Here are 11 crystals of four elements. The columns show elastic constant C12, elastic constant C33, Young's modulus and density. These are calculated values. The method is LDA, and the program is the unnamed code.

| crystal | structure | C12 (GPa) | C33 (GPa) | Young's modulus (GPa) | density (g/cm³) |
|---|---|---|---|---|---|
| SrSn2PbO6 | P4/mmm | 98.3 | 330 | 244.3 | 7.989 |
| LaNbGe2O8 | I-4m2 | 64.2 | 421 | 175.9 | 5.667 |
| Mn6ZnGeC2 | P4/mmm | 115.4 | 501 | 335.2 | 7.923 |
| Zn5CdS5O | P3m1 | 80.9 | 165 | 59.0 | 4.710 |
| ZnCo6GeC2 | P4/mmm | 153.8 | 481 | 285.6 | 8.785 |
| LuAl2BiO6 | P4/mmm | 142.7 | 395 | 353.9 | 8.980 |
| ZnCr6GeC2 | P4/mmm | 127.1 | 522 | 279.4 | 7.327 |
| Cs2TaNbO6 | P4/mmm | 102.7 | 399 | 320.9 | 7.864 |
| ZrHfAs3Se | P4mm | 112.3 | 251 | 175.4 | 8.647 |
| LiBiSO | P4/nmm | 68.5 | 96 | 109.9 | 7.040 |
| CaSn2PbO6 | P4/mmm | 98.6 | 335 | 232.2 | 7.497 |

The elastic constant C12 tends to follow the density. Crystals whose density is higher mostly have an elastic constant C12 that is higher. Not every pair fits. SrSn2PbO6 has the higher density, 7.989 g/cm³ compared with 7.327 g/cm³ for ZnCr6GeC2. Its elastic constant C12, 98.3 GPa, is lower than the 127.1 GPa of ZnCr6GeC2. ZnCo6GeC2 and ZrHfAs3Se have nearly the same density: 8.785 g/cm³ and 8.647 g/cm³. Their elastic constant C12 differs clearly: 153.8 GPa and 112.3 GPa. Group the crystals by whether they contain carbon. The 3 that do average 132.1 GPa in elastic constant C12. The others average 96.0 GPa. ZnCo6GeC2 has the highest elastic constant C12 in the table, at 153.8 GPa. LaNbGe2O8 has the lowest, at 64.2 GPa. Measured volumes are usually a bit larger than those from LDA. Measured densities are correspondingly a bit lower.